We use the unnamed code to calculate, with PBEsol, the maximum zone-centre phonon frequency without LO shift, formation energy and volume per atom of 12 crystals of space group P4/nmm. The table collects the results.

| crystal | max. phonon at Γ, no LO shift (cm⁻¹) | formation energy (eV/atom) | volume per atom (Å³) |
|---|---|---|---|
| KAgTe | 134 | -0.593 | 29.255 |
| BaGa2 | 173 | -0.490 | 26.946 |
| Lu2BiAs | 222 | -0.672 | 28.599 |
| ThSbS | 250 | -1.414 | 24.119 |
| TiAg | 301 | -0.076 | 16.619 |
| LiSnP | 345 | -0.085 | 21.410 |
| MgAlSi | 362 | -0.036 | 17.841 |
| TiMnCo4Si2 | 389 | -0.596 | 11.119 |
| LaMnPO | 468 | -1.974 | 16.262 |
| VPdSi | 481 | -0.165 | 14.070 |
| TaNbN | 588 | -0.821 | 12.853 |
| LaNiBP | 647 | -0.747 | 15.998 |

Where the volume per atom is larger, the maximum zone-centre phonon frequency without LO shift tends to be lower. LaNiBP and TiMnCo4Si2 break the tendency. The volume per atom is larger for LaNiBP (15.998 Å³, against 11.119 Å³), while the maximum zone-centre phonon frequency without LO shift is higher for LaNiBP (647 cm⁻¹, against 389 cm⁻¹). Splitting the table, we find a mean volume per atom of 14.343 Å³ among the 3 crystals that contain silicon and 21.340 Å³ among the remaining ones.